**Calculated density, minimum direct gap, formation energy and volume per atom for crystals that contain carbon**

For 11 crystals that contain carbon, the density, minimum direct gap, formation energy and volume per atom were calculated with LDA in SIESTA. The results are listed in the table below.

| crystal | structure | density (g/cm³) | minimum direct gap (eV) | formation energy (eV/atom) | volume per atom (Å³) |
|---|---|---|---|---|---|
| LiAlC2O6 | R-3 | 3.1 | 5.06 | −2.26 | 8.255 |
| CsAlC2O6 | R-3 | 3.7 | 4.75 | −2.24 | 12.431 |
| Al2CO | I-42d | 3.1 | 2.20 | −1.41 | 11.025 |
| Li2Be2CS | P4mm | 2.1 | 1.99 | −0.51 | 9.873 |
| TiSi3C4 | P3m1 | 3.4 | 1.06 | −0.18 | 10.865 |
| HfSi3C4 | P3m1 | 5.6 | 0.88 | −0.13 | 11.517 |
| Si6GeC5 | P31m | 3.6 | 1.46 | −0.02 | 11.632 |
| CaP2C | R-3m | 1.9 | 0.51 | 0.07 | 25.348 |
| MgSiSeC | R3m | 3.3 | 0.26 | 0.19 | 18.174 |
| CaAs2C | R-3m | 3.0 | 0.51 | 0.34 | 28.120 |
| CuTeCN | P6_3mc | 4.0 | 1.52 | 0.49 | 22.540 |

With some exceptions, the crystals with larger volumes per atom are also those with higher formation energies. CsAlC2O6 and TiSi3C4 run against this tendency. Although the volume per atom of CsAlC2O6 is larger, 12.431 Å³ as against 10.865 Å³, its formation energy (−2.24 eV/atom) is lower than that of TiSi3C4 (−0.18 eV/atom). The volume per atom is largest for CaAs2C (28.120 Å³) and smallest for LiAlC2O6 (8.255 Å³). With volumes per atom of 11.025 Å³ and 10.865 Å³, Al2CO and TiSi3C4 are almost equal in volume per atom. Their formation energies, −1.41 eV/atom and −0.18 eV/atom, are not. Averaged over the 3 crystals that contain aluminium, the volume per atom is 10.570 Å³, compared with 17.259 Å³ for the rest.